## Table of density and volume per atom for crystals that contain sulfur

This report covers 14 crystals that contain sulfur. Their density and volume per atom were obtained from PBE calculations carried out with GPAW. The mean atomic mass in the table is not a result of the calculations but follows directly from the formula.

```
crystal,density (g/cm³),volume per atom (Å³),mean atomic mass (u)
Cd3Te2S (Cm),5.4,32.29,104.08
Cd2Hg2SeS3 (Amm2),6.1,27.36,100.14
RbLuS2 (R-3m),5.1,26.58,81.14
Sn3SeS2 (P-3m1),5.4,25.80,83.20
CdPb3S4 (Pmmm),7.0,25.43,107.78
Cd2Sn2TeS3 (Pmmm),5.8,24.65,85.75
ScGaS3 (R3c),3.4,20.30,42.17
AlGaS3 (C2/m),3.3,19.55,38.58
NaLiH2S2 (Pccm),1.4,19.42,16.01
NiPdRh4S8 (F-43m),5.8,17.15,59.52
CaCuSO (Pmmm),3.7,16.83,37.92
NbPS (Immm),5.3,16.31,51.98
FeS (zinc blende),4.8,15.36,43.95
Cu2S (antifluorite),6.0,14.61,53.05
```

Most crystals with a higher mean atomic mass also show a larger volume per atom, but this holds as a tendency rather than a rule. Compare Cu2S with NaLiH2S2. Although Cu2S has a higher mean atomic mass (53.05 u versus 16.01 u), its volume per atom is smaller (14.61 Å³ versus 19.42 Å³). The largest volume per atom belongs to Cd3Te2S (32.29 Å³), the smallest volume per atom to Cu2S (14.61 Å³).